Using SIESTA 5.4.2 at the LDA level, we calculated the Fermi velocity and volume per atom of 9 crystals of three elements. The values are listed below. No calculation was needed for the mean atomic mass, which is obtained from the formula.

\begin{tabular}{lrrrr}
\hline
crystal & structure & mean atomic mass (u) & mean Fermi velocity (×10⁵ m/s) & volume per atom (Å³) \\
\hline
ScTiN2 & R-3m & 30 & 6.1 & 9.894 \\
GeSiC2 & Pmm2 & 31 & 7.4 & 11.453 \\
Ni2NCl & P-4m2 & 42 & 1.5 & 11.933 \\
TiSeS & P3m1 & 53 & 3.7 & 19.027 \\
Mn2MoSi & Heusler & 58 & 2.4 & 11.554 \\
Sn2NCl & P-4m2 & 72 & 4.3 & 20.841 \\
Cd2TeSe & R-3m & 108 & 4.9 & 24.024 \\
InAuO & P4/mmm & 109 & 6.2 & 16.700 \\
NiPt2Sn & P4/mmm & 142 & 2.4 & 14.691 \\
\hline
\end{tabular}

In this table there is no clear relation between the mean atomic mass and the Fermi velocity. The highest Fermi velocity here is that of GeSiC2, 7.4 ×10⁵ m/s, and the lowest is found for Ni2NCl, 1.5 ×10⁵ m/s.